# Calculated net spin moment per atom, surface energy and work function of films with (010) faces

The 11 films with (010) faces in the table below were calculated with PBE in VASP 6.6.1, and for each we give the net spin moment per atom, surface energy and work function.

| crystal | crystal structure | film | net moment per atom (μB) | surface energy (J/m²) | work function (eV) |
|---|---|---|---|---|---|
| Al6CoIr5(010) | Cmmm | 12.7 Å | 0.0 | 1.794 | 4.988 |
| TaVO4(010) | Cmmm | 10.1 Å | 0.3 | 0.499 | 4.858 |
| MnFeCo2(010) | Immm | 8.1 Å | 2.4 | 2.130 | 4.731 |
| Fe5Ni(010) | Cmmm | 18.1 Å | 2.3 | 2.450 | 4.725 |
| Fe3Co2Pt(010) | Cmmm | 11.7 Å | 2.1 | 2.398 | 4.598 |
| MnFe2Co(010) | Imm2 | 4.0 Å | 2.6 | 2.267 | 4.567 |
| Fe2NiPt(010) | C2/m | 5.4 Å | 1.7 | 1.987 | 4.483 |
| CoCu3Ag(010) | Imm2 | 5.5 Å | 0.4 | 1.390 | 4.425 |
| MnCuAs(010) | Pnma | 7.4 Å | 1.2 | 0.848 | 4.334 |
| NbMnP(010) | Pnma | 7.2 Å | 0.4 | 2.439 | 4.292 |
| BaMnCoGe2(010) | Fdd2 | 5.3 Å | 0.8 | 0.883 | 2.733 |

- We find no clear relation between the work function and the surface energy in this table.
- Of the crystals listed, 5 contain manganese. Their work function averages 4.131 eV, against 4.679 eV for the remaining ones.
- MnCuAs(010) and NbMnP(010) have almost the same work function (4.334 eV and 4.292 eV) but a clearly different surface energy: 0.848 J/m² against 2.439 J/m².
- Of all the entries, Al6CoIr5(010) reaches the largest work function (4.988 eV), while BaMnCoGe2(010) has the smallest work function (2.733 eV).